I ran PET-OMat-S+D3(BJ) calculations in UPET on 11 films that contain aluminium, and the table below collects their surface energy and mean nearest-neighbour distance.

```
crystal	crystal structure	film	surface energy (J/m²)	mean nearest-neighbour distance (Å)
InAlSb2(11-20)	R3m	4.5 Å	0.54	2.6896
AlGa2Sb3(11-20)	P3m1	6.6 Å	0.71	2.6661
Al4GaSb4As(010)	Cm	6.5 Å	0.77	2.5836
Al2InSb2As(010)	Cm	4.4 Å	0.61	2.5383
AlGaIn3As5(010)	Cm	6.3 Å	0.75	2.5269
Al2SbAs(11-20)	R3m	6.3 Å	0.81	2.5047
AlTlAsP(11-20)	P3m1	8.2 Å	0.56	2.4478
AlAs(10-10)	wurtzite	10.4 Å	0.87	2.4241
Al2AsP(11-20)	R3m	9.9 Å	1.04	2.3647
Al3In2AsP4(11-20)	R3m	4.0 Å	0.79	2.3645
AlGaPN(11-20)	P3m1	5.3 Å	0.93	1.9764
```

Crystals with a higher surface energy mostly have a smaller mean nearest-neighbour distance, though not in every case. Al4GaSb4As(010) and AlTlAsP(11-20) do not fit the tendency. With 0.77 J/m² against 0.56 J/m², Al4GaSb4As(010) has the higher surface energy, while its mean nearest-neighbour distance of 2.5836 Å is larger than the 2.4478 Å of AlTlAsP(11-20). InAlSb2(11-20) has the largest mean nearest-neighbour distance here (2.6896 Å), while AlGaPN(11-20) has the smallest (1.9764 Å).